Films that contain arsenic: net spin moment per atom and density of states near the Fermi level from calculation

VASP calculations at the r2SCAN level supplied the net spin moment per atom and density of states near the Fermi level of the 14 films that contain arsenic collected here. The atomic positions and cell shapes were taken from PBE relaxations done beforehand.

| crystal | crystal structure | film | net moment per atom (μB) | DOS within 0.2 eV of the Fermi level (states/eV per atom) |
|---|---|---|---|---|
| CaCo2As2(101) | I4/mmm | 7.5 Å | 0.37 | 0.740 |
| Fe2As(100) | P4/nmm | 9.2 Å | 1.81 | 0.731 |
| SrCo2As2(101) | I4/mmm | 3.8 Å | 0.65 | 0.625 |
| CaFe2AsP(101) | – | 7 Å, As at the surface | 0.88 | 0.623 |
| Mn2As(001) | P4/nmm | 19.0 Å | 2.06 | 0.590 |
| SrFe2As2(101) | I4/mmm | 11.3 Å | 1.07 | 0.541 |
| SrFe2BiAs(101) | – | 8 Å, Bi at the surface | 1.07 | 0.529 |
| YMnAs2(100) | P4/nmm | 7.7 Å | 0.65 | 0.515 |
| Na2Fe2SnAs(100) | – | 8 Å, Sn at the surface | 0.88 | 0.502 |
| Cr2SbAs(010) | – | 7 Å, Sb at the surface | 1.55 | 0.489 |
| LiFeAs(100) | P4/nmm | 7.6 Å | 0.80 | 0.452 |
| MnNiAs(110) | half-Heusler | 8.0 Å | 1.34 | 0.403 |
| CrAs(010) | – | 7 Å, As at the surface | 1.51 | 0.375 |
| Na2GaFe2As(100) | – | 8 Å, Ga at the surface | 0.83 | 0.350 |

In this table, net spin moment per atom and density of states near the Fermi level show no clear relation. At the top stands CaCo2As2(101), whose density of states near the Fermi level of 0.740 states/eV per atom is the highest in the table. At the other end lies Na2GaFe2As(100), at 0.350 states/eV per atom.